Computed values for point defects in crystals that contain selenium: maximum gap near the Fermi level and maximum atomic spin moment

For each of 14 point defects in crystals that contain selenium, the table gives the maximum gap near the Fermi level and maximum atomic spin moment as calculated with PBEsol in GPAW.

```
crystal      crystal structure                                                             defect  max. gap near the Fermi level (eV)  max. spin moment of an atom (μB)
Zn3CdSeS3                  R3m                                         Sb-doped, cell of 32 atoms                                 1.1                              0.22
WMo2Se6                      –  Mo-on-Se antisite (next to 2 Mo and 1 W), sheet, cell of 27 atoms                                 0.4                              1.49
InCuGeSe4                  I-4                                       In vacancy, cell of 34 atoms                                 0.7                              0.05
Al6Te2Se3S                   –                                  Sb-doped, sheet, cell of 36 atoms                                 1.2                              0.19
Na3SbSe4                 I-43m                                          P-doped, cell of 32 atoms                                 0.4                              0.23
Cd4SeS3                  P-43m                                         Fe-doped, cell of 32 atoms                                 0.7                              3.14
Al2Se3                      Cc                                         As-doped, cell of 30 atoms                                 0.9                              0.26
MoSe2                        –                                  Fe-doped, sheet, cell of 36 atoms                                 0.4                              1.28
NaBiSeS                    R3m                                Bi-on-Se antisite, cell of 28 atoms                                 0.9                              0.14
Ga4Se3S                      –           Se-on-Ga antisite (site 4 of 4), sheet, cell of 32 atoms                                 0.7                              0.14
Na2MgSe2                  Ibam                                          P-doped, cell of 30 atoms                                 1.4                              0.24
As2Se3                       –           As-on-Se antisite (site 1 of 2), sheet, cell of 30 atoms                                 0.9                              0.20
K3SbSe4                    R3c                                          P-doped, cell of 32 atoms                                 0.9                              0.26
Zn3HgTe2Se2               Pmm2                         Zn vacancy (site 3 of 3), cell of 31 atoms                                 0.4                              0.00
```

Judged from this table, maximum atomic spin moment and maximum gap near the Fermi level are not related in any obvious manner.